**Calculated effective electron mass, band gap and lattice parameter b of crystals of space group Pmmm that contain oxygen**

The table lists the effective electron mass, band gap and lattice parameter b of 12 crystals of space group Pmmm that contain oxygen, calculated with PBE in CP2K 2026.2.

| crystal | electron mass (mₑ) | band gap (eV) | b (Å) |
|---|---|---|---|
| HfTi2SiO8 | 0.9 | 1.2 | 6.5167 |
| SrHfTiPbO6 | 0.8 | 2.2 | 5.7030 |
| BaZrHfPbO6 | 0.6 | 3.4 | 5.9260 |
| BaCaZrHfO6 | 0.5 | 3.4 | 5.8894 |
| SrMgHfTiO6 | 0.4 | 2.0 | 5.6310 |
| BaMgZrHfO6 | 0.4 | 1.9 | 5.8679 |
| BaSrZrSnO6 | 0.4 | 2.8 | 5.9134 |
| BaSrTiSnO6 | 0.4 | 2.0 | 5.7639 |
| Hf2SiGeO8 | 0.3 | 1.4 | 6.5073 |
| HfSi2SnO8 | 0.3 | 1.7 | 6.4465 |
| HfSiGe2O8 | 0.3 | 1.3 | 6.4529 |
| HfSiGeSnO8 | 0.3 | 1.1 | 6.5685 |

In most cases, the crystal with the larger band gap has the smaller lattice parameter b. This does not hold for BaZrHfPbO6 and SrMgHfTiO6. The band gap of BaZrHfPbO6, 3.4 eV, exceeds the 2.0 eV of SrMgHfTiO6, but the lattice parameter b of BaZrHfPbO6 is larger: 5.9260 Å against 5.6310 Å. Mean lattice parameter b: 6.4984 Å for the 5 crystals that contain silicon, 5.8135 Å for the rest. Range of the lattice parameter b: from 5.6310 Å for SrMgHfTiO6 to 6.5685 Å for HfSiGeSnO8.